Crystals that contain aluminium: shear modulus and volume per atom

We use tblite to calculate, with GFN1-xTB, the shear modulus and volume per atom of 11 crystals that contain aluminium. The table collects the results.

```
crystal            shear modulus (GPa)  volume per atom (Å³)
Al3BAs2P2 (Pmm2)                    38                  19.1
Al6GaBP8 (P1)                       39                  20.3
Al6AsP5 (R3)                        36                  21.4
Al3As2P (Cm)                        32                  21.5
Al8SbP7 (Cm)                        35                  21.8
Al6GaAs6P (Cm)                      30                  21.9
Al3GaAs3P (R3m)                     31                  22.0
Al2Ga3As4P (R3m)                    31                  22.8
AlGa4InAs2P4 (Cm)                   34                  22.9
AlGa3In2AsP5 (P1)                   33                  23.3
Al2In3P5 (I-4m2)                    28                  24.4
```

Crystals with a larger volume per atom mostly have a lower shear modulus. Compare AlGa3In2AsP5 and Al6GaAs6P. The volume per atom of AlGa3In2AsP5 is larger, 23.3 Å³ against 21.9 Å³, but its shear modulus is higher: 33 GPa against 30 GPa.